For this exercise I calculated the outward shift of the neighbours and maximum shift of a host atom of 12 point defects in crystals that contain indium with PBEsol, running the unnamed code, and collected the results in the table below.

<table>
<tr><th>crystal</th><th>crystal structure</th><th>defect</th><th>mean outward shift of neighbours (Å)</th><th>max. shift of a host atom (Å)</th></tr>
<tr><td>AlGa2In2As5</td><td>R3m</td><td>In-on-As antisite (next to 1 Al and 3 In), cell of 40 atoms</td><td>0.135</td><td>0.294</td></tr>
<tr><td>Zr3InN2</td><td>P6_3/mmc</td><td>N vacancy, cell of 35 atoms</td><td>0.065</td><td>0.081</td></tr>
<tr><td>InN</td><td>wurtzite</td><td>N vacancy, cell of 35 atoms</td><td>−0.052</td><td>0.063</td></tr>
<tr><td>Ga2InN3</td><td>Cm</td><td>Ga vacancy (site 1 of 4), cell of 23 atoms</td><td>0.210</td><td>0.234</td></tr>
<tr><td>GaIn7Sb7As</td><td>Cm</td><td>Sb-on-In antisite (site 6 of 7), cell of 32 atoms</td><td>0.112</td><td>0.169</td></tr>
<tr><td>GaInP2</td><td>P3m1</td><td>In vacancy, cell of 35 atoms</td><td>−0.372</td><td>0.454</td></tr>
<tr><td>In2CS</td><td>P3m1</td><td>S-on-In antisite (4-fold site), cell of 36 atoms</td><td>0.133</td><td>0.243</td></tr>
<tr><td>Ga8In2Sb5As5</td><td>Cm</td><td>As vacancy (site 5 of 5), cell of 39 atoms</td><td>−0.284</td><td>0.904</td></tr>
<tr><td>ScIn2Cu3O6</td><td>C2/m</td><td>Sc-on-In antisite, cell of 36 atoms</td><td>−0.056</td><td>0.059</td></tr>
<tr><td>Mg2AlIn</td><td>P2/m</td><td>Al-on-Mg antisite (next to 4 Al, 2 In and 6 Mg), cell of 32 atoms</td><td>−0.039</td><td>0.079</td></tr>
<tr><td>Al3In5Sb6P2</td><td>Pm</td><td>In-on-Sb antisite (site 4 of 6), cell of 32 atoms</td><td>−0.004</td><td>0.171</td></tr>
<tr><td>AlGa2In3P6</td><td>P31m</td><td>In-on-P antisite (next to 1 Al and 3 In), cell of 36 atoms</td><td>0.169</td><td>0.391</td></tr>
</table>

In this table, maximum shift of a host atom and outward shift of the neighbours are not related in any clear way.